Here are 11 point defects in crystals that contain sulfur, each with its substitution energy, change in volume per atom and distance to the site's neighbours as calculated with PBEsol in the unnamed code.

```
crystal     crystal structure                      defect  substitution energy (eV)  change in volume (%)  mean distance to neighbours (Å)
CdCu2GeS4              Pmn2_1  As-doped, cell of 32 atoms                     1.501                   0.9                            2.396
Ag2GeS3                Cmc2_1  Se-doped, cell of 48 atoms                     0.223                   0.5                            2.317
Zn5HgSeS5                P3m1  Te-doped, cell of 48 atoms                     1.167                   1.7                            2.550
CdS               zinc blende  Gd-doped, cell of 32 atoms                    -1.969                   2.2                            2.644
ZnS               zinc blende  Mg-doped, cell of 32 atoms                    -1.088                   1.0                            2.418
Cd3Hg3Te5S                 Cm  Cu-doped, cell of 36 atoms                     0.541                  -2.3                            2.506
Pb2SeS                 P4/mmm  Sn-doped, cell of 32 atoms                     0.194                  -0.2                            2.969
Sr2GeS4                P2_1/m  Pb-doped, cell of 28 atoms                     3.482                   0.1                            2.997
CdAg2SiS4              Pmn2_1  As-doped, cell of 32 atoms                     1.754                   0.7                            2.309
Mg2Zn2BeS5                R3m  Sb-doped, cell of 40 atoms                     3.479                   2.0                            2.481
Zn7TeSe2S4                R3m  Bi-doped, cell of 42 atoms                     2.701                   2.2                            2.852
```

Knowing the distance to the site's neighbours of a crystal in this table says little about its substitution energy. The mean distance to the site's neighbours is 2.790 Å among the 3 crystals that contain selenium and 2.509 Å among the others. The range of distance to the site's neighbours runs from 2.309 Å for As-doped CdAg2SiS4 up to 2.997 Å for Pb-doped Sr2GeS4. Compare As-doped CdCu2GeS4 and Mg-doped ZnS. Their distance to the site's neighbours is nearly equal, 2.396 Å and 2.418 Å, while their substitution energy clearly differs, 1.501 eV and -1.088 eV.

We consider neutral defects only. Atoms removed or added are exchanged with the pure elements.